Calculated maximum atomic spin moment and gap between filled and empty levels of antimony-doped crystals that contain oxygen

I calculated the maximum atomic spin moment and gap between filled and empty levels of 8 antimony-doped crystals that contain oxygen with PBE, using CP2K 2026.2, and put the results in the table below. I took the crystal structures from an earlier relaxation with PBEsol and did not relax them again.

\begin{tabular}{lrrrr}
\hline
crystal & crystal structure & defect & max. spin moment of an atom (μB) & gap between filled and empty levels (eV) \\
\hline
TiMnO3 & R-3 & Sb-doped, cell of 40 atoms & 4.62 & 0.265 \\
TiSiO4 & F-43m & Sb-doped, cell of 24 atoms & 0.50 & 0.805 \\
Zr2HfTiO8 & I-4 & Sb-doped, cell of 48 atoms & 0.48 & 0.198 \\
SiO2 & P4\_32\_12 & Sb-doped, cell of 24 atoms & 0.47 & 0.803 \\
SiGe2SnO8 & C2 & Sb-doped, cell of 24 atoms & 0.45 & 0.337 \\
TiSnO4 & F-43m & Sb-doped, cell of 24 atoms & 0.39 & 0.192 \\
ZrTi2Pb3O9 & Pm & Sb-doped, cell of 30 atoms & 0.37 & 0.000 \\
ZrHfGe2O8 & I-4m2 & Sb-doped, cell of 36 atoms & 0.36 & 0.000 \\
\hline
\end{tabular}

- Averaged over the 3 crystals that contain silicon, the gap between filled and empty levels is 0.648 eV. For the rest it is 0.131 eV.
- In general, the gap between filled and empty levels and the maximum atomic spin moment go up together here. Where the gap between filled and empty levels is larger, the maximum atomic spin moment tends to be larger too.
- I'd point to Sb-doped SiO2 and Sb-doped TiMnO3 as one exception. The gap between filled and empty levels is 0.803 eV for Sb-doped SiO2 and 0.265 eV for Sb-doped TiMnO3, while the maximum atomic spin moment is 0.47 μB for Sb-doped SiO2 and 4.62 μB for Sb-doped TiMnO3, so the maximum atomic spin moment of Sb-doped SiO2 is smaller despite its larger gap between filled and empty levels.
- Sb-doped SiGe2SnO8 and Sb-doped Zr2HfTiO8 break the trend as well. Sb-doped SiGe2SnO8 has the larger gap between filled and empty levels of the two (0.337 eV vs. 0.198 eV), but its maximum atomic spin moment of 0.45 μB is smaller than the 0.48 μB I get for Sb-doped Zr2HfTiO8.